For 10 point defects in crystals that contain selenium I calculated the distance to the site's neighbours and change in volume per atom with r2SCAN, using VASP, and collected the results below.

```
crystal,crystal structure,defect,mean distance to neighbours (Å),change in volume (%)
Cd4Se3S,P3m1,"Bi-doped, cell of 32 atoms",2.83,1.603
Se,Pm-3m,"I-doped, cell of 64 atoms",3.04,1.466
Mg2SeS,P-4m2,"Br-doped, cell of 32 atoms",2.81,1.251
MgCd4Te4Se,Cm,25% Sb,2.83,-0.480
Cd2HgTe2Se,P3m1,"Mn-doped, cell of 24 atoms",2.68,-0.955
Cu2ZnSnSe4,I-42m,"P-doped, cell of 32 atoms",2.43,-1.589
ZnHg4Se5,R3m,25% Ga,2.54,-1.898
InCuSe2,I-42d,25% Si,2.48,-2.130
TiSn3SeS7,Cm,"Al-doped, cell of 24 atoms",2.44,-2.795
Ni3Se4,C2/m,25% S,2.38,-3.873
```

The largest distance to the site's neighbours belongs to I-doped Se (3.04 Å), the smallest to Ni3Se4 with 25% S (2.38 Å). There is a rough trend. A larger change in volume per atom usually comes with a larger distance to the site's neighbours. This does not hold for P-doped Cu2ZnSnSe4 and InCuSe2 with 25% Si, though: the change in volume per atom of P-doped Cu2ZnSnSe4 is larger (-1.589 % compared with -2.130 %), yet its distance to the site's neighbours is smaller than that of InCuSe2 with 25% Si (2.43 Å compared with 2.48 Å).